Calculations with vdW-DF-C09, run in SIESTA, gave the density of states near the Fermi level and volume per atom of 10 crystals that contain zirconium, which are listed in the table.

```
crystal,structure,DOS within 0.2 eV of the Fermi level (states/eV per atom),volume per atom (Å³)
ZrRh,CsCl type,0.9,17.33
ZrAl,P4/mmm,0.7,19.00
ZrMo2,cubic Laves,0.6,17.90
ZrHfW2Mo2,Imm2,0.5,17.97
ZrTi3N4,Pm-3m,0.4,10.13
ZrTe2,R-3m,0.3,29.81
Zr2Hf3N5,R-3m,0.3,11.70
Ba2ZrNbO6,P4/mmm,0.2,14.21
Zr2TeS3,P3m1,0.2,23.87
ZrHfC2,P4/mmm,0.1,12.57
```

Within this set, knowing the volume per atom of a crystal said little about its density of states near the Fermi level. Of the crystals in the table, ZrTe2 had the largest volume per atom, at 29.81 Å³, and ZrTi3N4 the smallest volume per atom, at 10.13 Å³.